# Table of density, maximum zone-centre phonon frequency without LO shift and mean nearest-neighbour distance for crystals of space group Cmmm

Below are the density, maximum zone-centre phonon frequency without LO shift and mean nearest-neighbour distance of 15 crystals of space group Cmmm. They were calculated, not measured. The method was r2SCAN, and the program was VASP 6.6.1.

```
crystal,density (g/cm³),"max. phonon at Γ, no LO shift (cm⁻¹)",mean nearest-neighbour distance (Å)
TiSiO4,4.3,872,1.8216
HfSiO4,7.4,878,1.8425
ZrSiO4,4.9,857,1.8481
InWO4,8.3,818,1.9844
ThVB4,8.2,899,2.0291
ThTiB4,7.8,839,2.0736
Hf3SnO8,10.1,700,2.1786
La4TeSO4,6.1,538,2.5937
AgMo,10.4,204,2.6458
WMo3,12.4,262,2.7331
TiW,12.0,240,2.7438
NbRe,14.4,241,2.7511
TaW,18.0,194,2.7787
Mg6Te5Se,4.7,214,2.8692
SrBrCl,3.1,221,2.9453
```

In most pairs of crystals, the one with the larger mean nearest-neighbour distance has the lower maximum zone-centre phonon frequency without LO shift. NbRe does not fit this pattern when set beside AgMo. Its mean nearest-neighbour distance is larger, 2.7511 Å against 2.6458 Å. Its maximum zone-centre phonon frequency without LO shift is higher, 241 cm⁻¹ against 204 cm⁻¹.

The maximum zone-centre phonon frequency without LO shift ranges from 194 cm⁻¹ for TaW to 899 cm⁻¹ for ThVB4. The series TiSiO4 872 cm⁻¹, ZrSiO4 857 cm⁻¹, HfSiO4 878 cm⁻¹ follows one group of the periodic table downward. The maximum zone-centre phonon frequency without LO shift shows no steady trend along it. The 3 crystals that contain silicon have a mean maximum zone-centre phonon frequency without LO shift of 869 cm⁻¹. The others have a mean of 448 cm⁻¹.